**A table of surface energy, minimum direct gap and electron affinity for films that contain hafnium**

The table below lists the surface energy, minimum direct gap and electron affinity of 14 films that contain hafnium, all calculated with PBEsol in GPAW 26.7.0.

```
crystal          crystal structure    film  surface energy (J/m²)  minimum direct gap (eV)  electron affinity (eV)
HfSiO4(10-10)               P6_3mc   5.1 Å                  0.419                     4.56                   3.090
ZrHfO4(010)                 P2_1/m   6.9 Å                  1.426                     4.27                   2.591
Cs2HfCl6(110)                Fm-3m  10.9 Å                  0.088                     3.98                   3.160
MgHf2O5(001)                  Cmcm  15.5 Å                  1.849                     3.91                   1.742
SrHfO3(100)                 I4/mcm   8.6 Å                  1.355                     3.76                   2.309
HfGeO4(101)                 I4_1/a   8.8 Å                  1.754                     3.42                   2.922
Y2HfO5(001)                   Cmcm  16.1 Å                  1.386                     3.32                   1.216
BaSrHfTiO6(100)                I-4  11.4 Å                  1.202                     2.90                   3.238
HfTiO4(100)                   Pmma   7.8 Å                  0.844                     2.84                   4.373
HfSO(001)                    P2_13   8.4 Å                  1.636                     2.39                   3.010
HfO2(010)                 P2_12_12   7.7 Å                  2.845                     2.16                   1.710
HfSnS3(010)                   Pnma   5.5 Å                  0.666                     1.61                   4.249
RbHfAgTe3(010)              P2_1/m   4.2 Å                  0.269                     1.44                   3.812
ZrHfS4(010)                 P2_1/m   5.6 Å                  1.089                     0.72                   4.321
```

For surface energy, the extremes are HfO2(010) (2.845 J/m²), with the highest value, and Cs2HfCl6(110) (0.088 J/m²), with the lowest value. On the whole, electron affinity and surface energy pull in opposite directions here: where the electron affinity is larger, the surface energy is usually lower. Counterexample: HfTiO4(100), electron affinity 4.373 eV, surface energy 0.844 J/m², against Cs2HfCl6(110), electron affinity 3.160 eV, surface energy 0.088 J/m². The electron affinity is larger for HfTiO4(100), the surface energy higher. Splitting the table, the 10 entries that contain oxygen come out at a mean surface energy of 1.472 J/m², compared with 0.528 J/m² for the remainder.